Calculated values of maximum zone-centre phonon frequency without LO shift, electron mean free path at 300 K and c-axis Drude plasma energy for 16 crystals that contain indium are collected in the table. All calculations used PBEsol and were run in the unnamed code.

| crystal | max. phonon at Γ, no LO shift (cm⁻¹) | electron mean free path at 300 K (nm) | c-axis Drude plasma energy (eV) |
|---|---|---|---|
| In2SbP (R-3m) | 184 | 4.07 | 6.28 |
| Ti2InW (P4/mmm) | 289 | 4.84 | 3.40 |
| In2Au2SnSb (P-4m2) | 138 | 7.04 | 6.05 |
| In3Au2 (P-3m1) | 136 | 7.20 | 7.13 |
| InAu2Pd (P4/mmm) | 163 | 8.50 | 5.83 |
| AlInSbN (R3m) | 664 | 9.46 | 2.21 |
| In2Ni2SnSb (P-4m2) | 191 | 11.27 | 4.12 |
| In2Cu2SnSb (P-4m2) | 162 | 12.39 | 6.73 |
| In4AgAu (P4/mmm) | 151 | 14.09 | 7.38 |
| InCuAuSn (P3m1) | 208 | 14.16 | 6.31 |
| InAuPd2 (P-3m1) | 219 | 14.81 | 5.81 |
| InPd5 (R32) | 211 | 15.17 | 3.54 |
| InAg2Au (P-3m1) | 169 | 15.92 | 7.38 |
| In4AuPd (P4/mmm) | 166 | 16.46 | 7.22 |
| In3NiCu (P3m1) | 213 | 23.15 | 4.84 |
| InAg5 (R32) | 168 | 25.53 | 7.87 |

InAg5 has the highest c-axis Drude plasma energy in the table, at 7.87 eV, and AlInSbN the lowest, at 2.21 eV. The c-axis Drude plasma energy broadly decreases as the maximum zone-centre phonon frequency without LO shift increases across the table.

One departure from this trend concerns InAg2Au and In2Au2SnSb. Although the maximum zone-centre phonon frequency without LO shift of InAg2Au is higher (169 cm⁻¹ versus 138 cm⁻¹), its c-axis Drude plasma energy is higher (7.38 eV versus 6.05 eV). InCuAuSn and InPd5 are almost alike in maximum zone-centre phonon frequency without LO shift, at 208 cm⁻¹ and 211 cm⁻¹, while their values of c-axis Drude plasma energy, 6.31 eV and 3.54 eV, are well apart. Of the crystals listed, 3 contain silver. Their c-axis Drude plasma energy averages 7.54 eV, that of the others 5.34 eV.